## Computed band gap and effective electron mass for crystals that contain bismuth

Below are 8 crystals that contain bismuth with their band gap and effective electron mass, calculated with mBJ using VASP 6.6.1. The structures come from an earlier relaxation with r2SCAN. The mean atomic mass is set by the formula alone, not by the calculations.

| crystal | structure | band gap (eV) | mean atomic mass (u) | electron mass (mₑ) |
|---|---|---|---|---|
| TiCoBi | half-Heusler | 0.84 | 105.26 | 1.9 |
| CaCdBi4O12 | Pm | 0.90 | 65.58 | 0.7 |
| HfCoBi | half-Heusler | 0.95 | 148.80 | 1.4 |
| CaBi2O6 | Pmn2_1 | 1.01 | 61.56 | 1.0 |
| CaAlBiO | P6_3mc | 1.73 | 73.01 | 0.3 |
| Na2Bi2SO3 | Imm2 | 2.46 | 68.00 | 0.9 |
| Li2GaBiO4 | P-3m1 | 2.53 | 44.57 | 0.4 |
| AlBiO3 | I4/mcm | 2.67 | 56.79 | 0.3 |

On the whole, the band gap drops as the effective electron mass rises, though not in every case. Compare CaBi2O6 and CaCdBi4O12. The effective electron mass is 1.0 mₑ for CaBi2O6 and 0.7 mₑ for CaCdBi4O12, so CaBi2O6 has the larger effective electron mass. Still, its band gap of 1.01 eV is larger than the 0.90 eV of CaCdBi4O12.